# Density of states near the Fermi level and outward shift of the neighbours in point defects in crystals that contain cobalt, computed values

Each row is one of 9 point defects in crystals that contain cobalt. The columns give the density of states near the Fermi level and outward shift of the neighbours. These are calculated values (r2SCAN, VASP 6.6.1).

| crystal | crystal structure | defect | DOS within 0.4 eV of the Fermi level (states/eV per atom) | mean outward shift of neighbours (Å) |
|---|---|---|---|---|
| CoNi3Si8 | Pmmm | Ni vacancy (site 1 of 2), cell of 23 atoms | 0.2 | -0.11 |
| CoNiSi4 | R-3m | Si-on-Co antisite, cell of 24 atoms | 0.2 | 0.11 |
| FeCo | CsCl type | Co vacancy, cell of 31 atoms | 0.4 | -0.07 |
| Al2CoRu | P4/mmm | Al-on-Ru antisite, cell of 32 atoms | 0.4 | 0.11 |
| Co3Sn2S2 | R-3m | S vacancy, cell of 27 atoms | 0.4 | -0.10 |
| CaCo2As2 | I4/mmm | Co vacancy, cell of 24 atoms | 0.5 | -0.08 |
| HfCo2 | cubic Laves | Co vacancy, cell of 23 atoms | 0.9 | -0.05 |
| CoNi | R-3m | Co-on-Ni antisite, cell of 32 atoms | 1.0 | 0.00 |
| TiCo2 | cubic Laves | Co vacancy, cell of 23 atoms | 1.1 | -0.11 |

Density of states near the Fermi level and outward shift of the neighbours seem unrelated in this set of crystals. Neither follows the other in a clear way.